Data set: elastic constant C33, maximum zone-centre phonon frequency without LO shift, mean nearest-neighbour distance and elastic constant C11 of crystals that contain bromine

Quantum ESPRESSO was used with PBE to calculate the elastic constant C33, maximum zone-centre phonon frequency without LO shift, mean nearest-neighbour distance and elastic constant C11 of the 6 crystals that contain bromine tabulated below.

| crystal | C33 (GPa) | max. phonon at Γ, no LO shift (cm⁻¹) | mean nearest-neighbour distance (Å) | C11 (GPa) |
|---|---|---|---|---|
| Cs2IBr (P4/mmm) | 24 | 73 | 3.8890 | 23.9 |
| KTlBr2 (P-3m1) | 28 | 118 | 3.3587 | 19.8 |
| CsScPBr (R3m) | 63 | 287 | 2.9210 | 53.4 |
| LiBr (wurtzite) | 30 | 324 | 2.5531 | 29.0 |
| RbPb2PBr2 (P-6m2) | 57 | 201 | 3.1892 | 38.9 |
| ScV2BrN2 (P-6m2) | 374 | 508 | 2.1127 | 265.0 |

The largest mean nearest-neighbour distance in the table belongs to Cs2IBr (3.8890 Å), and the smallest to ScV2BrN2 (2.1127 Å). In this set, ranking by maximum zone-centre phonon frequency without LO shift and ranking by mean nearest-neighbour distance produce orders that are exact mirror images.